# Results for chlorine-doped crystals: density of states near the Fermi level and substitution energy

For each of 9 chlorine-doped crystals, the density of states near the Fermi level and substitution energy were calculated with r2SCAN using VASP and are given in the table below.

| crystal | crystal structure | defect | DOS within 0.4 eV of the Fermi level (states/eV per atom) | substitution energy (eV) |
|---|---|---|---|---|
| Th3YP8 | Pm | Cl-doped, cell of 24 atoms | 0.1 | -2.60 |
| MgCr5Se8 | F-43m | Cl-doped, cell of 28 atoms | 0.3 | -0.52 |
| NbW2S6 | – | Cl-doped, sheet, cell of 45 atoms | 0.3 | -0.33 |
| BaIr2B2 | I4/mmm | Cl-doped, cell of 25 atoms | 0.3 | -0.23 |
| TiS | WC type | Cl-doped, cell of 54 atoms | 0.3 | 1.39 |
| V5S4 | I4/m | Cl-doped, cell of 27 atoms | 0.6 | 1.71 |
| Zr2W2C3 | R3m | Cl-doped, cell of 28 atoms | 0.4 | 1.76 |
| Cu4O3 | I4_1/amd | Cl-doped, cell of 28 atoms | 0.3 | 2.59 |
| MgPt5P | P4/mmm | Cl-doped, cell of 28 atoms | 0.4 | 4.65 |

Crystals with a higher density of states near the Fermi level mostly have a higher substitution energy as well. Compare Cl-doped V5S4 and Cl-doped Cu4O3. The density of states near the Fermi level is 0.6 states/eV per atom for Cl-doped V5S4 and 0.3 states/eV per atom for Cl-doped Cu4O3, and the substitution energy is 1.71 eV for Cl-doped V5S4 and 2.59 eV for Cl-doped Cu4O3. The crystal with the higher density of states near the Fermi level thus has the lower substitution energy, against the tendency. The substitution energy is highest for Cl-doped MgPt5P, at 4.65 eV, and lowest for Cl-doped Th3YP8, at -2.60 eV. Defect energies are for neutral defects, with atoms exchanged with the pure elements.